# Calculated density, volume per atom, maximum zone-centre phonon frequency without LO shift and formation energy of crystals that contain molybdenum

Listed here are 7 crystals that contain molybdenum together with their density, volume per atom, maximum zone-centre phonon frequency without LO shift and formation energy. All values were obtained from SevenNet-0 calculations carried out in SevenNet.

| crystal | structure | density (g/cm³) | volume per atom (Å³) | max. phonon at Γ, no LO shift (cm⁻¹) | formation energy (eV/atom) |
|---|---|---|---|---|---|
| Rb2MoAsP | Immm | 4.578 | 27.041 | 207.0 | -0.05 |
| AgMo7 | Im-3m | 10.113 | 16.000 | 194.6 | 0.19 |
| HfNbCr2Mo4 | P4/mmm | 9.928 | 15.872 | 205.9 | 0.01 |
| MoP2 | C2/m | 5.951 | 14.686 | 349.6 | -0.60 |
| NbCo4Mo | F-43m | 9.415 | 12.481 | 357.1 | -0.15 |
| Mo6C5 | C2/m | 8.461 | 11.343 | 616.1 | -0.12 |
| MnFeMo4B4 | P4/m | 8.479 | 10.533 | 708.0 | -0.51 |

Across the table, the volume per atom is usually smaller where the maximum zone-centre phonon frequency without LO shift is higher. Against this tendency, the volume per atom of Rb2MoAsP is larger than that of AgMo7, 27.041 Å³ as opposed to 16.000 Å³, even though Rb2MoAsP has the higher maximum zone-centre phonon frequency without LO shift of the two (207.0 cm⁻¹ as opposed to 194.6 cm⁻¹).

Although the maximum zone-centre phonon frequency without LO shift of Rb2MoAsP (207.0 cm⁻¹) is close to that of HfNbCr2Mo4 (205.9 cm⁻¹), the two crystals differ markedly in volume per atom, with 27.041 Å³ and 15.872 Å³. The highest maximum zone-centre phonon frequency without LO shift belongs to MnFeMo4B4 (708.0 cm⁻¹), the lowest to AgMo7 (194.6 cm⁻¹).